## The band gap, mean nearest-neighbour distance and density of crystals that contain calcium from calculation

We calculated the band gap, mean nearest-neighbour distance and density of 9 crystals that contain calcium with LDA in VASP and list the results below.

| crystal | band gap (eV) | mean nearest-neighbour distance (Å) | density (g/cm³) |
|---|---|---|---|
| SrCaPt3O8 (R3m) | 0.7 | 2.0589 | 8.071 |
| CaTi2PbO6 (P4/mmm) | 1.9 | 2.0713 | 6.396 |
| Ca2TaSbO6 (I4/m) | 1.4 | 2.0856 | 6.047 |
| RbCaHfNbO6 (F-43m) | 2.4 | 2.1507 | 6.326 |
| CaMgCo4S8 (F-43m) | 0.6 | 2.2700 | 3.991 |
| Ca2CuCl2O2 (I4/mmm) | 0.0 | 2.2755 | 3.930 |
| SrCaTe2 (R-3m) | 1.3 | 3.1628 | 4.894 |
| Ca3Tl2Cd (P-3m1) | 0.0 | 3.2136 | 6.813 |
| CaLa (P4/mmm) | 0.0 | 3.5568 | 4.250 |

The mean nearest-neighbour distance broadly decreases as the band gap increases across the table. Compared with SrCaPt3O8, RbCaHfNbO6 has a larger band gap (2.4 eV against 0.7 eV) but a larger mean nearest-neighbour distance (2.1507 Å against 2.0589 Å), contrary to the trend.